The table lists the calculated density and volume per atom of 17 crystals of space group Cmcm, obtained at the PBE level with the unnamed plane-wave code. The average atomic mass came from the formula alone, not from the calculations.

```
crystal,mean atomic mass (u),density (g/cm³),volume per atom (Å³)
Hg,200.6,10.55,31.6
Re,186.2,19.35,16.0
HgTe,164.1,8.98,30.3
BiTe3,147.9,7.20,34.1
Ba,137.3,3.51,64.9
Sn2PbS3,90.1,5.77,25.9
Sr,87.6,2.62,55.6
PdC,59.2,8.53,11.5
ScGe,58.8,5.06,19.3
AlNi2,48.1,6.83,11.7
Ti,47.9,4.57,17.4
Ca,40.1,1.57,42.4
Al,27.0,2.58,17.3
CaC,26.0,2.64,16.4
SiC,20.0,3.28,10.1
MgC,18.2,2.90,10.4
H,1.0,0.10,16.1
```

Crystals with a higher mean atomic mass mostly had a higher density as well. Not every pair followed this tendency. Ba had the higher mean atomic mass (137.3 u against 48.1 u for AlNi2), yet its density was lower: 3.51 g/cm³ against 6.83 g/cm³.

Although the atoms of Ba were heavier, it was the less dense of the two. They occupied 64.9 Å³ each, compared with 11.7 Å³ in AlNi2, and density is mean atomic mass over volume per atom. The highest density belonged to Re (19.35 g/cm³), the lowest to H (0.10 g/cm³).